Comparison of mean nearest-neighbour distance and density across crystals of space group Pmm2

For 17 crystals of space group Pmm2, the mean nearest-neighbour distance and density were calculated with Stillinger-Weber, using LAMMPS, and the results are collected in the following table. The column of mean atomic masses was derived from the formulas, not from the calculations.

```
crystal       mean nearest-neighbour distance (Å)  mean atomic mass (u)  density (g/cm³)
Zn3CdTeS3                                    2.43                 66.54            4.755
Zn4Te2SeS                                    2.47                 78.47            5.226
Zn3CdTe2SeS                                  2.50                 84.35            5.376
ZnCd2TeSeS                                   2.54                 88.14            5.447
Zn3CdTe3Se                                   2.57                 96.29            5.674
Zn3CdTe4                                     2.66                102.37            5.723
Cd8Te6SeS                                    2.69                110.99            5.782
Cd4TeSe3                                     2.64                101.77            5.796
Cd3HgTe3S                                    2.67                119.08            6.301
Cd2Hg2SeS3                                   2.54                100.14            6.475
ZnHgSeS                                      2.44                 94.25            6.541
Cd4Hg4Te6SeS                                 2.68                133.04            6.948
ZnCdHg2Te4                                   2.72                136.17            6.991
CdHgTeSe                                     2.68                129.89            7.008
ZnHg3Se2S2                                   2.48                111.15            7.327
Hg4Te3S                                      2.67                152.15            8.085
Hg4Te2SeS                                    2.64                146.07            8.103
```

On the whole, a higher density is accompanied by a higher mean atomic mass, though some exceptions occur. An exception to this is found in ZnHgSeS and Zn3CdTe4. The density of ZnHgSeS is higher (6.541 g/cm³ against 5.723 g/cm³), yet its mean atomic mass is lower, at 94.25 u compared with 102.37 u. The lower density of Zn3CdTe4 compared with ZnHgSeS is accounted for entirely by the room its atoms take up, with a volume per atom of 29.702 Å³ against 23.928 Å³. The heavier atoms of Zn3CdTe4 are outweighed by this difference in volume. A further exception is given by Cd2Hg2SeS3 and Cd8Te6SeS: Cd2Hg2SeS3 has the higher density (6.475 g/cm³ against 5.782 g/cm³), yet its mean atomic mass of 100.14 u is lower than the 110.99 u found for Cd8Te6SeS. It may be asked why Cd8Te6SeS is less dense than Cd2Hg2SeS3 despite its heavier atoms. The answer lies in the volume per atom, which is 31.880 Å³ for Cd8Te6SeS and 25.684 Å³ for Cd2Hg2SeS3. Density being mass per volume, the larger volume decides the comparison.